For 7 crystals of space group R-3m, the minimum direct gap, density, volume per atom and effective electron mass were obtained from SCAN calculations carried out in VASP, and the results are compiled below.

```
crystal  minimum direct gap (eV)  density (g/cm³)  volume per atom (Å³)  electron mass (mₑ)
InCuO2                     1.197              6.4                 13.67                 0.5
K4ZnP2                     1.394              2.0                 33.77                 0.3
NaNbN2                     1.418              5.0                 11.98                 0.6
RbBiSe2                    1.625              5.8                 32.13                 0.2
YInN2                      2.298              7.1                 13.58                 0.2
CuScO2                     2.493              4.6                 12.74                 0.7
ZrHfO4                     4.116              8.6                 10.74                 0.9
```

- Crystals with a larger effective electron mass tend to show a smaller volume per atom.
- An exception is provided by K4ZnP2 and YInN2: K4ZnP2 has the larger effective electron mass (0.3 mₑ against 0.2 mₑ), yet its volume per atom is larger (33.77 Å³ against 13.58 Å³).
- When the crystals are divided according to whether they contain oxygen, mean effective electron masses of 0.7 mₑ (for the 3 that do) and 0.3 mₑ (for the others) are obtained.